# Results for crystals of space group Imm2: transverse speed of sound, mean nearest-neighbour distance and maximum zone-centre phonon frequency without LO shift

The table lists the transverse speed of sound, mean nearest-neighbour distance and maximum zone-centre phonon frequency without LO shift of 10 crystals of space group Imm2, calculated with PET-OMat-S in UPET.

| crystal | transverse speed of sound (km/s) | mean nearest-neighbour distance (Å) | max. phonon at Γ, no LO shift (cm⁻¹) |
|---|---|---|---|
| HfVN2 | 4.16 | 2.15 | 631.93 |
| TiVP2 | 4.21 | 2.43 | 384.46 |
| Au2GeTe3 | 1.27 | 2.71 | 186.58 |
| MgCdHg3Te5 | 1.46 | 2.86 | 249.79 |
| Ta2V2Si7Ge | 3.81 | 2.64 | 347.45 |
| VNiPd | 2.74 | 2.57 | 236.02 |
| ZrHf2V | 1.48 | 2.80 | 197.58 |
| NbVAsP | 3.69 | 2.50 | 365.44 |
| Fe2CoNi | 2.26 | 2.48 | 296.88 |
| MgZn3CdSe5 | 2.15 | 2.52 | 315.07 |

The transverse speed of sound generally follows the maximum zone-centre phonon frequency without LO shift: a higher maximum zone-centre phonon frequency without LO shift mostly comes with a higher transverse speed of sound. Compare MgZn3CdSe5 and VNiPd: the maximum zone-centre phonon frequency without LO shift is 315.07 cm⁻¹ for MgZn3CdSe5 and 236.02 cm⁻¹ for VNiPd, yet the transverse speed of sound of MgZn3CdSe5, 2.15 km/s, is lower than that of VNiPd, 2.74 km/s. The highest transverse speed of sound in the table belongs to TiVP2 (4.21 km/s), the lowest to Au2GeTe3 (1.27 km/s). The 6 crystals that contain vanadium have a mean transverse speed of sound of 3.35 km/s, the others a mean of 1.78 km/s.